# Defect formation energy and outward shift of the neighbours of oxygen vacancies in crystals that contain oxygen from calculation

Using VASP, we computed the defect formation energy and outward shift of the neighbours of 12 oxygen vacancies in crystals that contain oxygen at the PBEsol level. The results are listed in the table.

| crystal | crystal structure | defect | defect formation energy (eV) | mean outward shift of neighbours (Å) |
|---|---|---|---|---|
| ZrO2 | P2_1/c | O vacancy (3-fold site), cell of 23 atoms | 0.958 | 0.00 |
| AgO | I4_1/a | O vacancy, cell of 31 atoms | 1.022 | -0.22 |
| BiSbO4 | Cmmm | O vacancy (3-fold site), cell of 23 atoms | 1.896 | -0.17 |
| SnSiO4 | Pc | O vacancy (site 3 of 4), cell of 23 atoms | 3.411 | -0.13 |
| MgSO4 | Cmcm | O vacancy (3-fold site), cell of 35 atoms | 3.574 | -0.12 |
| HfSnO4 | Cmmm | O vacancy (next to 2 Hf and 1 Sn), −0.75% biaxial strain in the (001) plane, cell of 23 atoms | 4.799 | -0.11 |
| ZnCr2O4 | spinel | O vacancy, cell of 27 atoms | 4.849 | -0.12 |
| Rb2WO4 | C2/m | O vacancy (site 2 of 3), cell of 27 atoms | 5.086 | 0.29 |
| MgZnO2 | P3m1 | O vacancy (site 5 of 6), cell of 35 atoms | 5.433 | -0.09 |
| BaSrTi2O6 | I4mm | O vacancy (5-fold site), cell of 29 atoms | 5.487 | 0.10 |
| Ti3WO8 | Cmmm | O vacancy (site 2 of 3), cell of 23 atoms | 5.554 | 0.34 |
| Sc4S3O3 | R32 | O vacancy, cell of 29 atoms | 6.216 | 0.20 |

The defect formation energy and the outward shift of the neighbours are positively correlated: where the defect formation energy is higher, the outward shift of the neighbours is usually larger too. Comparing the O vacancy in MgSO4 and the O vacancy in ZrO2 shows a deviation from this behaviour, since the O vacancy in MgSO4 combines a higher defect formation energy (3.574 eV against 0.958 eV) with an outward shift of the neighbours that is smaller (-0.12 Å against 0.00 Å). The O vacancy in BaSrTi2O6 and the O vacancy in Ti3WO8 have nearly the same defect formation energy (5.487 eV and 5.554 eV) but clearly different values of the outward shift of the neighbours (0.10 Å and 0.34 Å). The defects are neutral, and their energies refer to atoms exchanged with the pure elements.